## Crystals of space group P4/mmm that contain tungsten compared by density and Fermi velocity

We calculated the density and Fermi velocity of 11 crystals of space group P4/mmm that contain tungsten. The method was PBE, and the runs were done in CP2K 2026.2. Keep in mind that the mean atomic mass is not computed. It is fixed by the formula.

| crystal | density (g/cm³) | mean Fermi velocity (×10⁵ m/s) | mean atomic mass (u) |
|---|---|---|---|
| TaW2Mo | 16.3 | 7.79 | 161 |
| TiTaW2 | 15.0 | 4.96 | 149 |
| TaAl2W | 10.8 | 4.84 | 105 |
| TaNbW2 | 15.7 | 6.95 | 160 |
| Nb3W | 11.0 | 5.43 | 116 |
| AlCo2W | 11.1 | 3.87 | 82 |
| TaWSi2 | 10.7 | 5.77 | 105 |
| TiRh2W | 12.1 | 3.83 | 109 |
| TiWN2 | 11.0 | 6.33 | 65 |
| NbWSiC | 9.7 | 5.51 | 79 |
| WMo3 | 12.4 | 5.99 | 118 |

Now compare the mean atomic mass with the density. Crystals whose mean atomic mass is higher mostly have a higher density too. This is a tendency, not a strict rule. Not every pair follows this. For TaWSi2, the mean atomic mass is 105 u, above the 65 u of TiWN2. But the density of TaWSi2 is 10.7 g/cm³, which is lower than the 11.0 g/cm³ of TiWN2.

PBE usually gives volumes slightly larger than measured. So its densities come out slightly too low.